# Data on crystals of space group C2/m: mean nearest-neighbour distance and density

The table lists the mean nearest-neighbour distance and density of 12 crystals of space group C2/m, calculated with PET-MAD-S 1.6 in UPET 0.3.1. Unlike the other columns, the mean atomic mass follows directly from each formula.

```
crystal    mean atomic mass (u)  mean nearest-neighbour distance (Å)  density (g/cm³)
Mg2As2O7                  28.22                                1.748              4.0
ZrTi5N6                   34.55                                2.101              5.7
Ca4NbAsS8                 41.76                                2.548              3.0
InCuF4                    42.39                                2.053              5.0
YSc2InN4                  43.71                                2.276              5.8
Ca4NbSbS8                 45.10                                2.563              3.1
Ca4NbBiS8                 51.33                                2.571              3.4
Na6CdSn2                  54.20                                3.039              3.1
VWSi4                     57.85                                2.544              7.5
ZrTa4C5                   87.51                                2.234             12.7
W3Si4Ge2                  89.90                                2.594             10.7
Sn2Sb2Te5                124.33                                2.977              6.1
```

The largest mean nearest-neighbour distance in the table belongs to Na6CdSn2, at 3.039 Å, and the smallest to Mg2As2O7, at 1.748 Å. Where the mean nearest-neighbour distance is larger, the mean atomic mass is mostly higher too. Compare Ca4NbSbS8 and ZrTa4C5: the mean nearest-neighbour distance is 2.563 Å for Ca4NbSbS8 and 2.234 Å for ZrTa4C5, while the mean atomic mass is 45.10 u and 87.51 u. So the crystal with the larger mean nearest-neighbour distance here has the lower mean atomic mass. At nearly equal mean nearest-neighbour distance, 2.563 Å for Ca4NbSbS8 and 2.594 Å for W3Si4Ge2, the two crystals differ clearly in mean atomic mass, with 45.10 u and 89.90 u.